Using GPAW with PBEsol, we calculated the formation energies of 10 crystals that contain silicon. The table summarizes the values. No calculation was needed for the mean atomic mass, since it follows from the formula.

```
crystal     structure  mean atomic mass (u)  formation energy (eV/atom)
SrCa3Si8         C222                 36.04                     -0.4131
TiV4Si3        I4/mcm                 41.99                     -0.6149
HfTi3Si8         Amm2                 45.56                     -0.6521
ZrTi2PdSi4         Pm                 50.71                     -0.6740
CoNi2Si2Ge         Pm                 50.85                     -0.4494
BaSrSi4          P2/m                 56.22                     -0.4071
Ba2SrSi6        P-3m1                 58.98                     -0.4109
SiGe8SnC2          Cm                 62.65                      0.3503
Zr3W2Si3     P6_3/mcm                 90.70                     -0.7105
Hf6AlSiC4       P-6m2                 97.84                     -0.8807
```

No consistent pattern links the mean atomic mass to the formation energy here. At the upper end of the formation energy values is SiGe8SnC2, with 0.3503 eV/atom. At the lower end is Hf6AlSiC4, with -0.8807 eV/atom.